### Crystals of two elements: bulk moduli

The following table gives calculated bulk moduli for 6 crystals of two elements. The calculations used PBEsol+D3(BJ) and were carried out with the unnamed plane-wave code. Mean atomic masses are included for reference. They follow from the formula of each crystal.

```
crystal  structure  mean atomic mass (u)  bulk modulus (GPa)
NiAl     CsCl type                  42.8                 186
MgB2     AlB2 type                  15.3                 154
RuAl     CsCl type                  64.0                 234
CaC6          R-3m                  16.0                 123
Be3N2         Ia-3                  11.0                 230
NiAs     NiAs type                  66.8                 167
```

The values of the bulk modulus and of the mean atomic mass appear unrelated across these crystals.